## Computed Young's modulus, longitudinal speed of sound, Debye temperature and formation energy in crystals of three elements

The Young's modulus, longitudinal speed of sound, Debye temperature and formation energy shown below were computed for 12 crystals of three elements using PBEsol in GPAW 26.7.0.

```
crystal	structure	Young's modulus (GPa)	longitudinal speed of sound (km/s)	elastic Debye temperature (K)	formation energy (eV/atom)
TaMoC2	P4/mmm	531	7.316	639.4	-0.290
TiSiC2	P6_3mc	200	8.966	677.0	-0.086
GeC3O8	C2	181	7.267	722.1	-1.126
AlInP2	P-4m2	98	5.867	375.3	-0.384
In3AsP2	I4/mmm	97	4.540	291.8	-0.043
LiIn2Pt	Heusler	95	3.767	239.2	-0.533
Li6SbAs	P4/nmm	70	4.945	403.1	-0.662
Ca4Te3Se	Pm-3m	67	4.269	265.8	-1.712
Ca2AsBr	R-3m	53	4.219	267.0	-1.616
Hg2SeS	I-42d	41	3.107	153.7	-0.226
Na7LiSe4	P-43m	38	4.157	266.8	-1.052
Cs3CuGe4	Pmmn	25	2.611	148.6	-0.215
```

In terms of formation energy, the table spans from Ca4Te3Se, at −1.712 eV/atom, up to In3AsP2, at −0.043 eV/atom. For these crystals, the Young's modulus and the formation energy appear to vary independently of one another.